# Fluorine-doped crystals: calculated maximum atomic spin moment, density of states near the Fermi level, distance to the site's neighbours and change in volume per atom

For 8 fluorine-doped crystals, the following table gives the maximum atomic spin moment, density of states near the Fermi level, distance to the site's neighbours and change in volume per atom. These values come from calculations with PBEsol, carried out in the unnamed code.

| crystal | crystal structure | defect | max. spin moment of an atom (μB) | DOS within 0.4 eV of the Fermi level (states/eV per atom) | mean distance to neighbours (Å) | change in volume (%) |
|---|---|---|---|---|---|---|
| CrIn2TeO8 | Cmmm | F-doped, cell of 24 atoms | 2.2 | 0.20 | 2.0218 | 0.889 |
| Nb2Cu3O8 | P-1 | F-doped, cell of 26 atoms | 0.6 | 0.27 | 2.2212 | 0.934 |
| CuMoO4 | P-1 | F-doped, cell of 24 atoms | 0.5 | 0.29 | 2.0210 | -1.362 |
| NbVIr2O8 | Pmmm | F-doped, cell of 24 atoms | 0.6 | 0.43 | 2.1318 | 0.827 |
| Al2CuO4 | spinel | F-doped, cell of 28 atoms | 0.6 | 0.45 | 2.1159 | 1.215 |
| V2O3 | R-3c | F-doped, cell of 40 atoms | 1.0 | 0.53 | 2.1080 | 0.828 |
| SrNi4O8 | R-3m | F-doped, cell of 26 atoms | 1.0 | 0.54 | 2.2167 | 0.223 |
| SrRuO3 | Imma | F-doped, cell of 30 atoms | 0.9 | 0.58 | 2.1216 | 0.870 |

The maximum atomic spin moment does not appear to follow the density of states near the Fermi level in any clear way for these crystals. The two ends of the table in maximum atomic spin moment are F-doped CrIn2TeO8, with 2.2 μB, and F-doped CuMoO4, with 0.5 μB, the former having the largest maximum atomic spin moment and the latter the smallest maximum atomic spin moment.